### Worked example with crystals of four elements: volume per atom and density

Here we look at 14 crystals of four elements. For each one, the table gives the volume per atom and density as calculated with r2SCAN using the unnamed code.

| crystal | structure | volume per atom (Å³) | density (g/cm³) |
|---|---|---|---|
| AlInSbAs | P3m1 | 28.9 | 4.86 |
| Mg2SiGeAs4 | I-4 | 24.0 | 3.88 |
| AlCdAsS | R3m | 23.8 | 4.29 |
| NbRe3Te4S4 | R3m | 22.4 | 7.95 |
| HfTi2VSi4 | Pmmm | 14.8 | 6.15 |
| KScZr2O6 | Pmm2 | 14.2 | 4.25 |
| Sr2ZrSnO6 | P4/mmm | 13.8 | 5.78 |
| Mg3In2O5F2 | I4/mmm | 13.1 | 4.45 |
| Sr2ZnWO6 | I4/m | 12.5 | 6.92 |
| CaMgSn2O6 | R3 | 12.2 | 5.40 |
| TaWMo2N2 | P4mm | 12.1 | 13.34 |
| HfTaMoC3 | P3m1 | 11.3 | 12.09 |
| Zr2NbW3N6 | P3m1 | 10.8 | 11.66 |
| Hf2Ti4C3N3 | Cm | 10.6 | 8.19 |

Next, compare volume per atom and density. In this table, a larger volume per atom usually goes along with a lower density. Not every pair follows it. Compare NbRe3Te4S4 and Mg3In2O5F2: the volume per atom of NbRe3Te4S4 is 22.4 Å³, that of Mg3In2O5F2 is 13.1 Å³, but for the density we find 7.95 g/cm³ for NbRe3Te4S4 and 4.45 g/cm³ for Mg3In2O5F2, so the density of NbRe3Te4S4 is higher. How can NbRe3Te4S4 be denser than Mg3In2O5F2 when its atoms take up more room? Its atoms are heavier on average, 107.5 u against 35.0 u. Since density is mean atomic mass over volume per atom, that difference in mass is what decides it. Here is another way to group the data. Taking only the 3 crystals that contain nitrogen, the mean density is 11.06 g/cm³. All the others give 6.00 g/cm³.